Volume per atom and net spin moment per atom for crystals that contain titanium

The volume per atom and net spin moment per atom below were calculated for 10 crystals that contain titanium with r2SCAN, using GPAW. Mean atomic masses are fixed by the formulas and need no calculation.

| crystal | structure | volume per atom (Å³) | mean atomic mass (u) | net moment per atom (μB) |
|---|---|---|---|---|
| Ti3VN4 | Pm-3m | 9.44 | 31.32 | 0.21 |
| TiAlO3 | R3c | 9.56 | 24.57 | 0.20 |
| Ti3WO8 | C2/m | 10.73 | 37.95 | 0.17 |
| TiCo2SnO6 | R3 | 10.79 | 38.04 | 0.60 |
| TiTaO4 | P-42_1m | 11.33 | 48.80 | 0.17 |
| TiNbO4 | I-4m2 | 12.36 | 34.13 | 0.12 |
| Ba2TiRuO6 | P4/mmm | 12.89 | 51.96 | 0.20 |
| Y3TiO6 | P-62m | 17.05 | 41.06 | 0.09 |
| Ti2Cr2CuAgS8 | Imm2 | 18.41 | 44.83 | 0.43 |
| TiCl2 | fluorite | 20.46 | 39.59 | 0.67 |

The net spin moment per atom is largest for TiCl2, at 0.67 μB, and smallest for Y3TiO6, at 0.09 μB. Sorting by net spin moment per atom leaves the volume per atom without a clear pattern. Averaged over the 7 crystals that contain oxygen, the net spin moment per atom is 0.22 μB. Over the remaining crystals it is 0.44 μB.